For 12 crystals of space group P4/mmm that contain fluorine, the formation energy and mean nearest-neighbour distance were computed with PET-MAD-S 1.6, using UPET 0.3.1. The results are given in the table. No calculation was needed for the mean atomic mass, since it follows from the formula.

```
crystal     formation energy (eV/atom)  mean nearest-neighbour distance (Å)  mean atomic mass (u)
ZnCd2Br4F2                       −1.45                               2.3432                  72.0
Rb2ClF                           −2.47                               3.1228                  56.3
ScTlF4                           −3.49                               2.1836                  54.2
BaCaF4                           −4.18                               2.4627                  42.2
BaMgF4                           −3.76                               2.3183                  39.6
CaCdF4                           −3.40                               2.3402                  38.1
RbNaF2                           −2.76                               2.6486                  36.6
K2ClF                            −2.50                               2.9655                  33.2
CaZnF4                           −3.34                               2.2267                  30.2
YH2F                             −1.65                               2.1373                  27.5
Na2ClF                           −2.40                               2.6004                  25.1
Li2ClF                           −2.45                               2.3010                  17.1
```

Sorting the table by mean atomic mass does not bring the mean nearest-neighbour distance into any recognizable order. Looking at the mean nearest-neighbour distance column, the largest value is 3.1228 Å for Rb2ClF and the smallest is 2.1373 Å for YH2F.